Here I report calculated mean nearest-neighbour distance and lattice parameter c for 7 crystals of space group P6/mmm that contain boron. All values come from LDA calculations carried out in Quantum ESPRESSO 7.5.

| crystal | mean nearest-neighbour distance (Å) | c (Å) |
|---|---|---|
| ZrB2 | 2.04 | 3.49 |
| HfB2 | 2.02 | 3.43 |
| Hf3TiB8 | 1.99 | 3.38 |
| NbB2 | 1.99 | 3.28 |
| TaB2 | 1.98 | 3.27 |
| HfTi3B8 | 1.94 | 3.24 |
| TiB2 | 1.93 | 3.16 |

I find the largest mean nearest-neighbour distance for ZrB2 and the smallest for TiB2, at 2.04 Å and 1.93 Å respectively. Crystals with a larger lattice parameter c tend to have a larger mean nearest-neighbour distance as well.